We calculated the formation energy and volume per atom of 8 crystals that contain gold with PBEsol, using GPAW. The results are listed below. The column for mean atomic mass comes from the formula, not from the calculations.

```
crystal                formation energy (eV/atom)  mean atomic mass (u)  volume per atom (Å³)
Cu5AuSn2 (Amm2)                           −0.0341                    94                14.813
In2AgAu3 (C2/m)                           −0.0873                   155                18.799
AuPdGe2 (Pmn2_1)                          −0.2240                   112                17.280
Al2CuAu (P2_1/m)                          −0.2677                    79                15.476
Ti2AuPt (P4/mmm)                          −0.6485                   122                15.657
LuYAu6 (R-3m)                             −0.6696                   181                19.194
ScAuSn (half-Heusler)                     −0.8438                   120                22.030
Nb2AuBiO6 (Pmm2)                          −1.9024                    69                12.966
```

The volume per atom ranges from 12.966 Å³ for Nb2AuBiO6 to 22.030 Å³ for ScAuSn. There is a tendency for the mean atomic mass to be higher when the volume per atom is larger. The tendency does not hold for ScAuSn and In2AgAu3. Although ScAuSn has a larger volume per atom (22.030 Å³ against 18.799 Å³), its mean atomic mass of 120 u is lower than the 155 u of In2AgAu3.